## Crystals that contain scandium: calculated band gaps

I calculated the band gaps of 11 crystals that contain scandium with PBE0, using VASP, and collect the results in the table below. I took the crystal structures from earlier relaxations performed with PBEsol. I obtained the mean atomic mass from the chemical formula alone, not from the calculations.

| crystal | structure | mean atomic mass (u) | band gap (eV) |
|---|---|---|---|
| Sc2GeTe4 | Cmme | 96 | 1.1 |
| ScFeBi2O6 | R3 | 61 | 4.1 |
| Sc2Sn2Te4Se | Cm | 102 | 1.6 |
| ScPb2BiO6 | P4/mmm | 76 | 1.7 |
| YScGaN3 | P3m1 | 41 | 2.5 |
| Sc2GeTe4 | Cccm | 96 | 1.5 |
| CsRbNaScF6 | P4/nmm | 40 | 10.3 |
| ScInN2 | P-4m2 | 47 | 3.1 |
| ScAl3Ga2N6 | C2/m | 29 | 5.1 |
| Sc2GaN3 | Cmc2_1 | 34 | 2.8 |
| ScInO3 | R32 | 42 | 5.3 |

The calculated band gap is smallest for Sc2GeTe4 (Cmme), with 1.1 eV, and largest for CsRbNaScF6, with 10.3 eV. The band gap and the mean atomic mass broadly run against each other in this table. A larger band gap usually comes with a lower mean atomic mass. An exception is ScFeBi2O6: its band gap of 4.1 eV is larger than that of YScGaN3 (2.5 eV), but its mean atomic mass is higher, 61 u compared with 41 u. Of the crystals in the table, 3 contain tellurium. Their band gap averages 1.4 eV, against 4.4 eV for all others.